Computed volume per atom and density of crystals that contain iridium

For 9 crystals that contain iridium, the following table gives the volume per atom and density. These values come from calculations with LDA, carried out in SIESTA. The mean atomic mass requires no calculation of the crystal at all, since it follows from the formula. As a rule, LDA gives volumes a little smaller than those measured, and the densities are correspondingly a little too high.

| crystal | structure | mean atomic mass (u) | volume per atom (Å³) | density (g/cm³) |
|---|---|---|---|---|
| ZrIrSb | half-Heusler | 135.07 | 20.5 | 10.94 |
| ZrIrSi2 | Pmc2_1 | 84.90 | 15.6 | 9.04 |
| Ti4IrW3Si8 | Pm | 72.49 | 13.9 | 8.67 |
| Sr2IrO4 | I4/mmm | 61.64 | 13.2 | 7.75 |
| Al2CuIr | P4/mmm | 77.43 | 12.8 | 10.01 |
| IrMoO5 | Amm2 | 52.60 | 12.6 | 6.91 |
| AlCoCuIr | P3m1 | 85.42 | 12.2 | 11.66 |
| NbVIr2O8 | Imm2 | 54.69 | 10.5 | 8.68 |
| TiIrO4 | Cmmm | 50.68 | 10.3 | 8.17 |

The volume per atom ranges from 10.3 Å³ for TiIrO4 up to 20.5 Å³ for ZrIrSb, so these two crystals mark the smallest and the largest volume per atom in the table. Crystals with a larger volume per atom tend to have a higher mean atomic mass as well, although this is a tendency rather than a strict rule. A counterexample is provided by Ti4IrW3Si8, whose volume per atom of 13.9 Å³ is larger than the 12.2 Å³ of AlCoCuIr, while its mean atomic mass (72.49 u) is nevertheless lower than the 85.42 u of AlCoCuIr.